**Table: effective electron mass and mean nearest-neighbour distance for crystals of three elements**

All values below come from optB88-vdW calculations in VASP and give the effective electron mass and mean nearest-neighbour distance of 7 crystals of three elements.

```
crystal      structure  electron mass (mₑ)  mean nearest-neighbour distance (Å)
GeSb2Te4          R-3m               0.123                                3.030
HfAlAu    half-Heusler               0.335                                2.715
Zn4TeSe3         P-43m               0.076                                2.515
WSeS            P6_3mc               0.547                                2.472
Ba3Sn2O7        I4/mmm               0.356                                2.248
LuYF6             P2/m               0.553                                2.212
LiPN2            I-42d               0.457                                1.759
```

As a rule, where the mean nearest-neighbour distance is larger, the effective electron mass is smaller. Compare GeSb2Te4 with Zn4TeSe3: the mean nearest-neighbour distance of GeSb2Te4 is larger at 3.030 Å (against 2.515 Å), but its effective electron mass of 0.123 mₑ is larger than the 0.076 mₑ of Zn4TeSe3. The mean nearest-neighbour distance is largest for GeSb2Te4, at 3.030 Å, and smallest for LiPN2, at 1.759 Å.